Listed here are the volumes per atom of 13 crystals that contain yttrium, as obtained from PBEsol calculations run in GPAW 26.7.0. The mean atomic mass is given by the formula of each crystal and was not computed.

| crystal | structure | volume per atom (Å³) | mean atomic mass (u) |
|---|---|---|---|
| NaY3TeSeS3 | P-6 | 37.27 | 65.83 |
| Y5Ru2 | C2/c | 24.89 | 92.38 |
| YPtSb | half-Heusler | 23.13 | 135.25 |
| YIn3Si2 | P6/mmm | 22.82 | 81.59 |
| Y3Se2S | Immm | 22.08 | 76.12 |
| Y4Mg2Ni2CuAg | Amm2 | 20.82 | 69.30 |
| YAu3 | Cu3Au type | 19.68 | 169.95 |
| YNbMo4 | F-43m | 17.86 | 94.27 |
| La5YO9 | P3m1 | 15.55 | 61.83 |
| YIn2N3 | P-3m1 | 13.05 | 60.09 |
| YSc3In2N6 | C2/m | 12.18 | 44.79 |
| Y4Ti3SnO14 | R-3m | 11.81 | 38.27 |
| Lu2YAlO6 | I4/m | 11.80 | 56.18 |

No crystal in the table exceeds the volume per atom of NaY3TeSeS3, which is 37.27 Å³, and none falls below that of Lu2YAlO6, which is 11.80 Å³. As a rule, the volume per atom is larger where the mean atomic mass is higher, though the rule is not strict. One exception is YAu3. Its mean atomic mass is higher than that of NaY3TeSeS3 (169.95 u against 65.83 u), and still its volume per atom, at 19.68 Å³, is smaller than that of NaY3TeSeS3, at 37.27 Å³. Averaged over the 3 crystals that contain oxygen, the volume per atom is 13.05 Å³. The remaining crystals give a mean of 21.38 Å³.